Below are 8 crystals of three elements with their volume per atom and elastic constant C12, calculated with BLYP using VASP. Measured volumes are usually a bit smaller than those from BLYP, so its densities run slightly low.

```
crystal         structure  volume per atom (Å³)  C12 (GPa)
LiZnAs       half-Heusler                  18.8       24.6
TiNbAl2            P4/mmm                  17.1       52.8
LiZnP        half-Heusler                  16.7       26.4
BaZrO3   cubic perovskite                  15.7       77.3
BaTaO3   cubic perovskite                  14.6       93.2
V2FeW             Heusler                  13.7      128.7
V2FeMo            Heusler                  13.6      116.4
BaTiO3   cubic perovskite                  13.6       99.8
```

The elastic constant C12 is highest for V2FeW (128.7 GPa) and lowest for LiZnAs (24.6 GPa). As a rule, a larger volume per atom comes with a lower elastic constant C12 here, with some exceptions. V2FeW and BaTiO3 run the other way. The volume per atom of V2FeW, at 13.7 Å³, is larger than the 13.6 Å³ of BaTiO3, yet the elastic constant C12 of V2FeW is higher, at 128.7 GPa against 99.8 GPa.